# Data brief on crystals of space group Pm: volume per atom and maximum atomic spin moment

The table lists 9 crystals of space group Pm with their volume per atom and maximum atomic spin moment. I calculated all values with PBEsol in VASP.

| crystal | volume per atom (Å³) | max. spin moment of an atom (μB) |
|---|---|---|
| Mn3HgSeS3 | 23.0 | 4.3 |
| Fe3Pd5 | 13.6 | 3.0 |
| MnFe3NiPd | 11.6 | 2.5 |
| CrOsSb3As | 20.2 | 2.0 |
| CoPd | 12.7 | 1.9 |
| Ta2NbVO8 | 11.3 | 1.8 |
| Mg2ZnNiO4 | 11.6 | 1.5 |
| ZnGa2In2CuO8 | 11.7 | 0.6 |
| Co8AsP3 | 10.5 | 0.2 |

Where the maximum atomic spin moment is larger, the volume per atom is usually larger too. MnFe3NiPd and CoPd do not fit the tendency. With 2.5 μB against 1.9 μB, MnFe3NiPd has the larger maximum atomic spin moment, while its volume per atom of 11.6 Å³ is smaller than the 12.7 Å³ of CoPd. For maximum atomic spin moment, the range runs from 0.2 μB for Co8AsP3 up to 4.3 μB for Mn3HgSeS3.